**Crystals that contain oxygen compared by density, minimum direct gap and mean nearest-neighbour distance**

For 8 crystals that contain oxygen the table gives density, minimum direct gap and mean nearest-neighbour distance. The numbers were calculated with vdW-DF2, run in VASP. The formula alone gives the mean atomic mass. It does not depend on the calculations.

| crystal | density (g/cm³) | minimum direct gap (eV) | mean atomic mass (u) | mean nearest-neighbour distance (Å) |
|---|---|---|---|---|
| Rb2K2Br2O (I4/mmm) | 2.90 | 0.5 | 60.71 | 2.937 |
| Rb2Li2Br2O (I4/mmm) | 3.32 | 1.8 | 51.52 | 2.680 |
| Sr2LaNbO6 (Fm-3m) | 4.95 | 3.1 | 50.30 | 2.270 |
| Sr2ScNbO6 (Fm-3m) | 4.83 | 2.7 | 40.91 | 2.207 |
| NaNbO3 (R-3) | 4.03 | 3.9 | 32.78 | 2.010 |
| TiVO3 (R3c) | 4.49 | 0.5 | 29.36 | 1.994 |
| Al2O3 (Cmc2_1) | 2.45 | 4.0 | 20.39 | 1.748 |
| MgO (rock salt) | 3.42 | 4.6 | 20.15 | 2.138 |

Rb2K2Br2O has the largest mean nearest-neighbour distance in the table, 2.937 Å, while Al2O3 has the smallest, 1.748 Å. On the whole, the crystals with a higher mean atomic mass are also the ones with a larger mean nearest-neighbour distance. TiVO3 breaks this: its mean atomic mass is higher than that of MgO, 29.36 u against 20.15 u, yet its mean nearest-neighbour distance is smaller, 1.994 Å against 2.138 Å.